For 10 crystals that contain tellurium, the minimum direct gaps were calculated with vdW-DF-cx using SIESTA 5.4.2, and the results are collected in the table below. Prior to these calculations, all structures had been relaxed using rev-vdW-DF2. Unlike the other columns, the mean atomic mass is taken from the formula rather than from the calculations.

| crystal | minimum direct gap (eV) | mean atomic mass (u) |
|---|---|---|
| Y2Ge2Te5 (P-3m1) | 0.95 | 106.8 |
| GeSb4Te7 (P-3m1) | 0.15 | 121.1 |
| Mn4Te3Se (P4mm) | 0.71 | 85.2 |
| Mo4Te7S (Cm) | 0.80 | 109.1 |
| MoTeSe (P6_3mc) | 1.23 | 100.8 |
| ScGe2SbTe5 (P3m1) | 0.38 | 105.6 |
| GeBiSbTe4 (R3m) | 0.31 | 130.5 |
| W2Mo2Te7Se (P3m1) | 0.70 | 127.6 |
| Sc4GeTe7 (P-3m1) | 1.03 | 95.5 |
| GeBi2Sb2Te7 (P-3m1) | 0.27 | 135.6 |

At 1.23 eV, the minimum direct gap of MoTeSe exceeds that of every other entry, and at 0.15 eV, the minimum direct gap of GeSb4Te7 is below all the rest. Crystals with a larger minimum direct gap tend, on the whole, to have a lower mean atomic mass. One departure from the trend involves Y2Ge2Te5 and Mn4Te3Se. The minimum direct gap is 0.95 eV for Y2Ge2Te5 and 0.71 eV for Mn4Te3Se, whereas the mean atomic mass is 106.8 u and 85.2 u respectively, so the mean atomic mass of Y2Ge2Te5 is higher despite its larger minimum direct gap. Splitting the table, the 4 entries that contain antimony average 0.28 eV in minimum direct gap, compared with 0.90 eV for the others. A near match in minimum direct gap, 0.71 eV for Mn4Te3Se and 0.70 eV for W2Mo2Te7Se, does not carry over to the mean atomic mass, which is 85.2 u and 127.6 u respectively.